# Calculated density of states near the Fermi level and maximum atomic spin moment of point defects in crystals that contain cobalt

The table below summarises the density of states near the Fermi level and maximum atomic spin moment of 9 point defects in crystals that contain cobalt. All values were obtained from rSCAN calculations performed in VASP. All structures had been optimised with PBEsol before the present calculations.

| crystal | crystal structure | defect | DOS within 0.4 eV of the Fermi level (states/eV per atom) | max. spin moment of an atom (μB) |
|---|---|---|---|---|
| MgCoO2 | R-3m | 25% Bi | 0.29 | 2.5 |
| CoS2 | Pa-3 | P-doped, cell of 24 atoms | 0.32 | 1.1 |
| Ti2MnCo | Heusler | W-doped, cell of 32 atoms | 0.47 | 1.0 |
| Al2Co | CdI2 type | Co vacancy, cell of 26 atoms | 0.49 | 1.0 |
| Co4SiGe | Pmc2_1 | 12.5% Fe | 0.66 | 2.2 |
| CoCuPt | P3m1 | 25% Ru | 0.72 | 2.0 |
| FeCo2Ni | P4/mmm | 25% Cu | 0.79 | 2.9 |
| CoRu2Sn | Heusler | Ru-on-Sn antisite, cell of 32 atoms | 0.88 | 2.3 |
| TiCo2 | cubic Laves | Mo-doped, cell of 24 atoms | 1.04 | 1.4 |

For the crystals listed, knowledge of the density of states near the Fermi level gives little indication of the maximum atomic spin moment.